MACE was used with MACE-MPA-0 to calculate the density and formation energy of the 18 crystals that contain carbon tabulated below. Please note that the mean atomic mass is fixed by the formula alone and is not one of the calculated quantities. Please bear in mind that some of these crystals exist only on paper, and calculations like these do not show which can be made.

| crystal | structure | mean atomic mass (u) | density (g/cm³) | formation energy (eV/atom) |
|---|---|---|---|---|
| GeSnPb8C6 | F-43m | 120 | 8.7 | 1.21 |
| TiSn2C3 | P3m1 | 54 | 6.1 | 0.96 |
| SiPbC2 | P-4m2 | 65 | 7.4 | 0.62 |
| Si5C3 | Amm2 | 22 | 2.9 | 0.34 |
| Si5C | P-6m2 | 25 | 2.5 | 0.26 |
| TaGaGeC | P3m1 | 84 | 8.3 | 0.20 |
| NbAlC2 | P4/mmm | 36 | 5.4 | 0.02 |
| NbMoSiC | Pmm2 | 57 | 7.1 | −0.08 |
| Ti2W2C3N | Fmm2 | 64 | 10.3 | −0.37 |
| HfTaSiC | R3m | 100 | 11.3 | −0.60 |
| Ta5Nb3C8 | R-3m | 80 | 11.8 | −0.61 |
| Li2Mg2CO | R3m | 15 | 2.2 | −0.72 |
| HfNbC2 | Imma | 74 | 10.3 | −0.81 |
| Nb3CN2 | Pmmn | 53 | 7.9 | −0.81 |
| Y2C3N6 | C2/m | 27 | 3.5 | −0.88 |
| CO2 | P3_221 | 15 | 3.3 | −0.91 |
| Na2LiC3N3O3 | Cm | 15 | 1.7 | −1.09 |
| Zr2HfCN2 | P3m1 | 67 | 9.0 | −1.53 |

On the whole, mean atomic mass and density rise together: where the mean atomic mass is higher, the density tends to be higher as well. One counter-example is TaGaGeC, whose mean atomic mass of 84 u is higher than the 64 u of Ti2W2C3N. Even so, its density is lower, at 8.3 g/cm³ compared with 10.3 g/cm³.

Density is mean atomic mass over volume per atom, so the lower density of TaGaGeC comes from the extra room its atoms take up (16.83 Å³, against 10.31 Å³ for Ti2W2C3N), even though they are heavier. At 11.8 g/cm³, the density of Ta5Nb3C8 is the highest in the table, whereas that of Na2LiC3N3O3, at 1.7 g/cm³, is the lowest.